### Crystals of space group P3m1 and their calculated density of states near the Fermi level, density and mean nearest-neighbour distance

For 21 crystals of space group P3m1 the table gives density of states near the Fermi level, density and mean nearest-neighbour distance. The numbers were calculated with PBE, run in CP2K. The formula alone gives the mean atomic mass. It does not depend on the calculations.

```
crystal     DOS within 0.2 eV of the Fermi level (states/eV per atom)  density (g/cm³)  mean nearest-neighbour distance (Å)  mean atomic mass (u)
InCuAg                                                           0.27              8.8                               2.7652                    95
AlRu                                                             0.61              7.3                               2.5926                    64
GaAuSe2                                                          0.27              6.6                               2.5206                   106
Al3NiAg                                                          0.20              5.2                               2.4967                    50
ZrPbAsN                                                          0.43              7.0                               2.4890                    97
CoNiRuGe6                                                        0.49              7.4                               2.4804                    73
Al6CoNiRu                                                        0.54              4.5                               2.4564                    42
Ga4As3N                                                          0.09              5.2                               2.2990                    65
GaInSbN                                                          0.22              5.9                               2.2224                    80
LaLu2TiO6                                                        0.19              7.9                               2.2175                    63
Ta2WCN2                                                          0.10             15.1                               2.2009                    98
Ta2GeSnC2                                                        0.54              9.2                               2.1933                    96
Hf2VCN2                                                          0.38             11.3                               2.1763                    75
TiTaC                                                            0.99              9.9                               2.1544                    80
HfSi3Ge2C2                                                       0.28              6.0                               2.1442                    54
NbVCO                                                            0.52              6.9                               2.1331                    43
NbSiGeC                                                          0.36              5.1                               2.0954                    51
LaTiAl2O6                                                        0.19              5.1                               2.0491                    34
AlGa3AsN3                                                        0.15              5.2                               2.0419                    44
NiSnN2                                                           0.64              6.4                               2.0194                    51
HfSi2C3                                                          0.26              5.8                               1.8293                    45
```

A higher density usually comes with a higher mean atomic mass here, with some exceptions. Take Hf2VCN2 and GaAuSe2: the density is higher for Hf2VCN2 (11.3 g/cm³ against 6.6 g/cm³), but the mean atomic mass is lower (75 u against 106 u). GaAuSe2 is less dense than Hf2VCN2 despite its heavier atoms because they take up more room, 26.80 Å³ per atom against 10.95 Å³. Density is mean atomic mass divided by volume per atom, so the larger volume explains it. The 3 crystals that contain tantalum have a mean density of 11.4 g/cm³. For the others it is 6.5 g/cm³. The highest density belongs to Ta2WCN2, at 15.1 g/cm³, and the lowest density to Al6CoNiRu, at 4.5 g/cm³.